## Maximum atomic spin moment and band gap of single layers

The maximum atomic spin moment and band gap given below for 6 single layers were obtained from PBEsol calculations performed with GPAW. The structures employed here were taken from earlier relaxations performed with rev-vdW-DF2.

```
crystal,max. spin moment of an atom (μB),band gap (eV)
FeTe,1.84,0.0
NiI2,1.26,0.2
FeCl2,3.40,0.0
NbCrTe4,2.43,0.0
Fe2AsCl,2.27,0.0
MoCl3,0.75,0.4
```

There is a general tendency for the band gap to decrease as the maximum atomic spin moment increases. FeCl2 shows the largest maximum atomic spin moment of all entries, 3.40 μB. At the other end of the range lies MoCl3, with 0.75 μB. Taking the 3 entries that contain iron separately, we obtain a mean maximum atomic spin moment of 2.50 μB, against 1.48 μB for the rest of the table.